# Band gap and volume per atom across crystals of space group Pmma

Here are 6 crystals of space group Pmma with their band gap and volume per atom. The values come from r2SCAN+rVV10 calculations run in VASP 6.6.1.

```
crystal,band gap (eV),volume per atom (Å³)
AlBN2,2.823,11.6
GaBN2,2.601,11.6
ReSnS4,0.000,20.3
Li2BiSbS4,0.000,20.5
Se,0.000,23.8
Te,0.000,32.2
```

On the whole, volume per atom goes down as band gap goes up: where the band gap is larger, the volume per atom tends to be smaller.